### The band gap and volume per atom of crystals of space group P-4m2 that contain bromine

The table below lists the band gap and volume per atom of 10 crystals of space group P-4m2 that contain bromine, all calculated with PBE+D3(BJ) in VASP 6.6.1.

```
crystal    band gap (eV)  volume per atom (Å³)
CdHgI2Br2          1.221                 36.64
HgIBr              0.858                 36.62
CdHgBr4            1.703                 33.10
MgHgBr4            2.002                 32.18
CuIBr              0.000                 28.12
CuHgBr2            0.000                 25.75
LiAlBr4            0.722                 24.44
CuAgBr2            0.735                 23.51
CuAuBr2            0.280                 23.08
LiCuBr2            1.842                 21.88
```

Knowing the volume per atom of a crystal here tells you little about its band gap. If we split the table, the 5 crystals that contain mercury come to a mean volume per atom of 32.86 Å³, against 24.21 Å³ for all others. The volume per atom ranges from 21.88 Å³ for LiCuBr2 up to 36.64 Å³ for CdHgI2Br2.

Band gaps calculated with PBE+D3(BJ) are usually smaller than measured ones.